In this example we consider 9 films with (100) faces. For each of them the ionisation energy, minimum direct gap and electron affinity were calculated at the PBE level using GPAW 26.7.0, and the results are collected in the following table.

| crystal | crystal structure | film | ionisation energy (eV) | minimum direct gap (eV) | electron affinity (eV) |
|---|---|---|---|---|---|
| SiO2(100) | – | 8 Å, O at the surface | 8.0 | 5.5 | 2.49 |
| Si2Ge(100) | I-4m2 | 7.9 Å, H-capped | 4.7 | 1.2 | 3.46 |
| Si2Sn(100) | C2/m | 12.3 Å, H-capped | 4.5 | 0.6 | 3.86 |
| Mg3Br4F2(100) | I4/mmm | 3.9 Å | 6.8 | 2.5 | 4.30 |
| TiO2(100) | C2/m | 11.7 Å | 7.5 | 3.0 | 4.69 |
| Si2SnC3(100) | Imm2 | 9.7 Å | 5.1 | 0.7 | 4.78 |
| La2SnS5(100) | Pbam | 4.0 Å | 6.2 | 1.3 | 4.97 |
| AlIn2Cu3O6(100) | C2/m | 7.1 Å | 5.6 | 0.2 | 5.44 |
| WO3(100) | P4/ncc | 5.3 Å | 8.3 | 2.6 | 5.72 |

Among these crystals, the minimum direct gap is largest for SiO2(100) and smallest for AlIn2Cu3O6(100), with values of 5.5 eV and 0.2 eV respectively. When we compare minimum direct gap and ionisation energy, we find that the two tend to rise together: a larger minimum direct gap mostly goes with a higher ionisation energy. The trend does not hold for Si2Ge(100) and AlIn2Cu3O6(100). Although the minimum direct gap of Si2Ge(100) is larger (1.2 eV compared with 0.2 eV), its ionisation energy of 4.7 eV is lower than the 5.6 eV of AlIn2Cu3O6(100). It is useful to divide the table into two groups. For the 3 crystals that contain tin, the mean minimum direct gap is 0.9 eV. For the other crystals it is 2.5 eV.